## Computed change in volume per atom, density of states near the Fermi level and distance to the site's neighbours for point defects in crystals that contain silicon

For 17 point defects in crystals that contain silicon, the following table gives the change in volume per atom, density of states near the Fermi level and distance to the site's neighbours as calculated with PBEsol in SIESTA 5.4.2.

| crystal | crystal structure | defect | change in volume (%) | DOS within 0.4 eV of the Fermi level (states/eV per atom) | mean distance to neighbours (Å) |
|---|---|---|---|---|---|
| NiSi2 | fluorite | Sc-doped, cell of 24 atoms | 4.957 | 0.34 | 2.5906 |
| CoSi | CsCl type | 12.5% Zn | 3.611 | 0.77 | 2.4866 |
| Ni3PdSi4 | Pm | 16.7% Pt | 3.324 | 0.30 | 2.5979 |
| TiTaSi2 | P-6m2 | 25% Zr | 2.760 | 0.51 | 2.8332 |
| Si2GeSn2 | Imm2 | 12.5% As | 1.282 | 0.16 | 2.5477 |
| Ta2Si | I4/mcm | 25% As | 1.084 | 0.62 | 2.6360 |
| HfSi2 | Cmcm | 12.5% Ga | 1.034 | 0.18 | 2.7058 |
| Si3GeSnC3 | P3m1 | 8.33% N | 0.638 | 0.18 | 2.1098 |
| Hf3Si2 | P4/mbm | 8.33% Zr | 0.303 | 0.67 | 2.7605 |
| PtSi | Pnma | 12.5% Al | 0.271 | 0.22 | 2.6417 |
| BaSrSi4 | P2/m | K-doped, cell of 24 atoms | 0.062 | 0.28 | 3.2264 |
| ZrTiSi2 | Pmn2_1 | 12.5% Ta | 0.055 | 0.36 | 2.6554 |
| Si3Ge2Sn5 | R3m | 6.67% Tl | −0.105 | 0.18 | 2.7303 |
| LaFeSi | P4/nmm | Co-doped, cell of 24 atoms | −0.112 | 0.79 | 2.3172 |
| Si3Sn | Cm | 11.1% Al | −1.237 | 0.10 | 2.4918 |
| BaSi2 | CdI2 type | 11.1% Sc | −3.105 | 0.33 | 3.0159 |
| Si2Ge3Sn2C | Pmm2 | 25% Ga | −3.521 | 0.17 | 2.1309 |

No crystal here goes above the distance to the site's neighbours of K-doped BaSrSi4, which is 3.2264 Å, or below that of Si3GeSnC3 with 8.33% N, which is 2.1098 Å. The density of states near the Fermi level does not follow the distance to the site's neighbours in any obvious way across this set of crystals.